### Ionisation energy and electron affinity of films that contain oxygen

Below are 12 films that contain oxygen. For each, the ionisation energy and electron affinity are given. The values come from HSE06@PBE calculations in GPAW. The crystal structures were relaxed beforehand with a different method, PBEsol.

```
crystal,crystal structure,film,ionisation energy (eV),electron affinity (eV)
SnO2(100),P4_2/mnm,9.5 Å,9.40,6.322
Zn2GeO4(110),I-42d,10.1 Å,9.29,5.826
ZnGeO3(11-20),R-3,10.0 Å,8.69,5.106
GaInO3(100),C2/m,6.3 Å,8.02,4.450
Ge2N2O(010),Cmc2_1,5.8 Å,7.26,4.491
ZnO(100),P4_2/mnm,11.1 Å,7.22,4.489
Nb2SeCO2(100),P2_1,16.3 Å,6.71,5.404
Mg3Zn2O5(010),Immm,4.2 Å,6.54,2.495
NaHO(010),P2_1/m,5.1 Å,5.65,1.543
MgO2(11-20),R-3m,4.8 Å,5.61,1.937
Ba2ZnO3(001),C2/c,18.7 Å,5.35,1.403
BaO(110),rock salt,9.8 Å,3.74,1.091
```

There is a positive tendency. Where the electron affinity is larger, the ionisation energy is mostly higher too. Not every pair fits. For Nb2SeCO2(100) the electron affinity is 5.404 eV and the ionisation energy is 6.71 eV. For GaInO3(100) they are 4.450 eV and 8.02 eV. The ionisation energy of Nb2SeCO2(100) is lower, although its electron affinity is larger. Split the table. The 3 crystals that contain germanium average 5.141 eV in electron affinity. The others average 3.237 eV.